We calculated the volume per atom, formation energy, density of states near the Fermi level and density of 15 crystals of space group P6/mmm with r2SCAN+rVV10 in the unnamed code. The table reports the results.

```
crystal,volume per atom (Å³),formation energy (eV/atom),DOS within 0.2 eV of the Fermi level (states/eV per atom),density (g/cm³)
NiC6,8.190,0.313,0.1,3.79
CuC6,8.723,0.392,0.2,3.69
MgB2,9.518,-0.186,0.2,2.67
ThCo2H2,10.964,-0.169,0.7,10.66
ThFe2H2,11.986,-0.086,0.5,9.58
ThCu2H2,12.125,-0.291,0.5,9.89
ThV2H2,12.588,0.034,0.8,8.86
YZn3C2,12.747,0.558,0.4,6.71
AgC6,13.142,0.281,0.1,3.25
ThPd2H2,13.423,-0.567,0.4,11.06
LaIr3Ge2,17.529,-0.719,0.3,13.59
ThNi2,17.885,-0.357,1.1,10.81
ThZn2,21.095,-0.291,1.0,9.52
ThAu2,22.336,-0.772,0.5,15.51
ThAl2,23.278,-0.494,0.2,6.80
```

As a rule, a higher formation energy goes with a lower density, though the rule need not hold for every pair. The tendency does not hold for ThCo2H2 and ThAl2. Although the formation energy is higher for ThCo2H2, at −0.169 eV/atom compared with −0.494 eV/atom, its density of 10.66 g/cm³ is higher than the 6.80 g/cm³ of ThAl2. Of the crystals in the table, 4 contain carbon. Their formation energy averages 0.386 eV/atom, against −0.354 eV/atom for the others.